## Formation energy and volume per atom of crystals that contain terbium

The table below lists the formation energy and volume per atom of 14 crystals that contain terbium, calculated with PBE in VASP 6.6.1. Keep in mind that the mean atomic mass is taken from the formula and is not an output of the calculations.

| crystal | structure | formation energy (eV/atom) | mean atomic mass (u) | volume per atom (Å³) |
|---|---|---|---|---|
| TbFe4P12 | Im-3 | −0.62 | 44.35 | 13.86 |
| TbAl3Ni2 | P6/mmm | −0.66 | 59.54 | 15.96 |
| TbFe4Ni6Si2 | P4/nmm | −0.30 | 60.82 | 12.32 |
| Tb2Zn4Ga5Ni3 | Cmcm | −0.45 | 78.86 | 15.94 |
| Tb3Ga4Co9 | Pm-3m | −0.18 | 80.38 | 14.42 |
| TbCo2Ge | Pnma | −0.37 | 87.36 | 15.88 |
| Tb2V6MnAu | P4mm | 0.17 | 87.54 | 17.56 |
| Tb3Co6Sn5 | Immm | −0.35 | 101.71 | 18.51 |
| TbNi2Sn3 | Pbcm | −0.45 | 105.41 | 20.17 |
| TbNiSn4 | Cmmm | −0.35 | 115.41 | 23.70 |
| Tb2MnSb2 | Cmcm | −0.71 | 123.26 | 25.29 |
| Tb4MnSb2 | I4/m | −0.52 | 133.45 | 28.19 |
| TbV2Ir3 | Imma | −0.48 | 139.58 | 17.09 |
| TbCoBi3 | Pbcm | −0.26 | 168.96 | 25.55 |

Tb2V6MnAu has the highest formation energy in the set, at 0.17 eV/atom, while the lowest formation energy belongs to Tb2MnSb2, at −0.71 eV/atom. Knowing the volume per atom of a crystal in this set tells us little about its formation energy.